Point defects in crystals that contain scandium and their calculated maximum atomic spin moment and defect formation energy

This table gives the maximum atomic spin moment and defect formation energy of 10 point defects in crystals that contain scandium, as obtained from PBEsol calculations carried out in VASP 6.6.1.

| crystal | crystal structure | defect | max. spin moment of an atom (μB) | defect formation energy (eV) |
|---|---|---|---|---|
| Sc2GaInO6 | R3 | Sc vacancy (site 1 of 2), cell of 39 atoms | 0.426 | 13.51 |
| Sc2GaN3 | P3m1 | Sc vacancy (site 1 of 4), cell of 35 atoms | 0.445 | 10.70 |
| ScGa2InO6 | R3 | Ga vacancy (site 1 of 2), cell of 39 atoms | 0.339 | 8.94 |
| ScInN2 | Pmc2_1 | In vacancy, cell of 31 atoms | 0.422 | 6.80 |
| ScAl5N6 | Cm | N vacancy (site 2 of 6), cell of 35 atoms | 0.179 | 4.40 |
| YScTa2O8 | P2 | Sc-on-Ta antisite (site 2 of 2), cell of 24 atoms | 0.368 | 4.17 |
| YSc2InN4 | Pmmm | N interstitial, cell of 33 atoms | 0.257 | 2.23 |
| Ba2ScCuO4 | P4/mmm | Cu vacancy, cell of 31 atoms | 0.188 | 2.05 |
| ScPtSb | half-Heusler | Sc-on-Sb antisite, cell of 24 atoms | 0.233 | 1.83 |
| Sc3GaN4 | P-43m | F interstitial, cell of 33 atoms | 0.112 | -1.47 |

Looking down the table, one sees that the defect formation energy mostly follows the maximum atomic spin moment: crystals with a larger maximum atomic spin moment usually have a higher defect formation energy. A comparison of the N interstitial in YSc2InN4 with the N vacancy in ScAl5N6 runs against this tendency: the N interstitial in YSc2InN4 has a larger maximum atomic spin moment (0.257 μB against 0.179 μB), and yet its defect formation energy, 2.23 eV, is lower than the 4.40 eV of the N vacancy in ScAl5N6.

Although the maximum atomic spin moment of the Sc vacancy in Sc2GaInO6 (0.426 μB) is close to that of the In vacancy in ScInN2 (0.422 μB), the two differ clearly in defect formation energy, with 13.51 eV and 6.80 eV. Of all entries, the Sc vacancy in Sc2GaInO6 shows the highest defect formation energy, at 13.51 eV, while the F interstitial in Sc3GaN4 shows the lowest defect formation energy, at -1.47 eV. Defect energies are for neutral defects, with atoms exchanged with the pure elements.